### Calculated minimum direct gap, ionisation energy and surface energy for films with (11-20) faces

Here we have 14 films with (11-20) faces, and for each of them the minimum direct gap, ionisation energy and surface energy as calculated with PBE. The calculations were run in GPAW 26.7.0 with local orbitals.

| crystal | crystal structure | film | minimum direct gap (eV) | ionisation energy (eV) | surface energy (J/m²) |
|---|---|---|---|---|---|
| AgSbTeSe(11-20) | P3m1 | 4.2 Å | 1.73 | 4.99 | 0.14 |
| GaCuSeS(11-20) | P3m1 | 7.9 Å | 0.43 | 4.76 | 0.22 |
| ZnCdTe2(11-20) | P3m1 | 6.7 Å | 1.96 | 5.44 | 0.25 |
| Cd2SeS(11-20) | P3m1 | 4.3 Å | 2.41 | 6.01 | 0.30 |
| LiGaS2(11-20) | R3m | 5.4 Å | 2.39 | 5.91 | 0.37 |
| AlBAs2(11-20) | R3m | 3.7 Å | 1.52 | 5.29 | 0.45 |
| SnPb2SeS2(11-20) | P3m1 | 6.4 Å | 0.84 | 4.25 | 0.48 |
| Al2SbP(11-20) | R3m | 4.1 Å | 1.94 | 5.34 | 0.50 |
| PtTeSe(11-20) | P-3m1 | 3.9 Å | 0.58 | 4.68 | 0.50 |
| CaMg2Bi2(11-20) | P-3m1 | 7.2 Å | 0.40 | 4.25 | 0.58 |
| Al2AsP(11-20) | P3m1 | 7.9 Å | 1.86 | 5.54 | 0.72 |
| PbSbAsO6(11-20) | P312 | 10.4 Å | 2.38 | 6.91 | 0.88 |
| CdMoSnO6(11-20) | P312 | 8.0 Å | 1.44 | 7.21 | 0.94 |
| BP(11-20) | R-3m | 8.1 Å | 0.49 | 5.21 | 1.99 |

As a rule, though not a strict one, the crystals with a larger minimum direct gap are also those with a higher ionisation energy. The tendency does not always hold. For ZnCdTe2(11-20) the minimum direct gap is 1.96 eV, for CdMoSnO6(11-20) it is 1.44 eV. The ionisation energy of ZnCdTe2(11-20) is 5.44 eV, which is lower than the 7.21 eV of CdMoSnO6(11-20).